Silicon vacancies: density of states near the Fermi level, outward shift of the neighbours and maximum shift of a host atom

The table lists the density of states near the Fermi level, outward shift of the neighbours and maximum shift of a host atom of 9 silicon vacancies, as calculated with PBEsol in VASP.

| crystal | crystal structure | defect | DOS within 0.4 eV of the Fermi level (states/eV per atom) | mean outward shift of neighbours (Å) | max. shift of a host atom (Å) |
|---|---|---|---|---|---|
| TiPt3Si4 | Pm | Si vacancy (site 3 of 4), cell of 31 atoms | 0.538 | -0.1 | 0.346 |
| Si3C | P-4m2 | Si vacancy (next to 2 C), cell of 31 atoms | 0.205 | 0.3 | 0.518 |
| Ta3Ni2Si | Fd-3m | Si vacancy, cell of 23 atoms | 0.872 | 0.0 | 0.057 |
| NdRh2Si2 | I4/mmm | Si vacancy, cell of 24 atoms | 0.471 | 0.0 | 0.102 |
| Ta5Si3 | I4/mcm | Si vacancy (10-fold site), cell of 31 atoms | 0.364 | 0.0 | 0.062 |
| Si6GeC3 | Cm | Si vacancy (site 6 of 6), cell of 29 atoms | 0.179 | 0.3 | 0.417 |
| Y3Si2I | P-3m1 | Si vacancy, cell of 23 atoms | 0.400 | 0.0 | 0.064 |
| Al8Si3C3 | C2/m | Si vacancy (8-fold site), cell of 27 atoms | 0.247 | -0.2 | 0.503 |
| Co3NiSi8 | R-3m | Si vacancy (site 4 of 4), cell of 35 atoms | 0.300 | 0.0 | 0.125 |

Among the crystals listed, the density of states near the Fermi level is highest for the Si vacancy in Ta3Ni2Si at 0.872 states/eV per atom and lowest for the Si vacancy in Si6GeC3 at 0.179 states/eV per atom. Crystals with a larger maximum shift of a host atom tend to have a lower density of states near the Fermi level. This does not hold for the Si vacancy in TiPt3Si4 and the Si vacancy in Ta5Si3. The maximum shift of a host atom of the Si vacancy in TiPt3Si4 is larger, 0.346 Å against 0.062 Å, while its density of states near the Fermi level is higher, 0.538 states/eV per atom against 0.364 states/eV per atom. The mean density of states near the Fermi level is 0.210 states/eV per atom for the 3 crystals that contain carbon and 0.491 states/eV per atom for all others in the table.